This section turns to 10 crystals that contain tin, whose estimated Vickers hardness and effective electron mass were computed with PBEsol as implemented in the unnamed plane-wave code and are listed in the table that follows.

\begin{tabular}{lrrr}
\hline
crystal & structure & estimated Vickers hardness (GPa) & electron mass (mₑ) \\
\hline
GeSn2N4 & P2\_1/m & 6.20 & 0.126 \\
SnC7 & P-43m & 30.85 & 0.482 \\
SiSn2N4 & P2\_1/m & 6.76 & 0.211 \\
Si2Ge3SnN8 & Pm & 10.62 & 0.306 \\
SiGe3Sn2N8 & Pm & 8.93 & 0.228 \\
Ge2SnN4 & Cc & 10.36 & 0.149 \\
GeSn2N4 & I-42d & 5.35 & 0.100 \\
Si13Sn & R3 & 8.65 & 0.258 \\
Si3Ge2SnN8 & Pm & 11.61 & 0.353 \\
SiGe4SnN8 & Pm & 10.36 & 0.263 \\
\hline
\end{tabular}

Within this set, SnC7 has the largest effective electron mass, at 0.482 mₑ, whereas GeSn2N4 (I-42d) has the smallest effective electron mass, at 0.100 mₑ. On the whole, crystals with a larger effective electron mass also tend to have a higher estimated Vickers hardness, although the tendency is not without exceptions. Si13Sn runs against this tendency: its effective electron mass of 0.258 mₑ is larger than that of Ge2SnN4 (0.149 mₑ), yet its estimated Vickers hardness, 8.65 GPa, is lower than the 10.36 GPa found for Ge2SnN4. The mean effective electron mass is 0.218 mₑ among the 7 crystals that contain germanium and 0.317 mₑ among those that do not.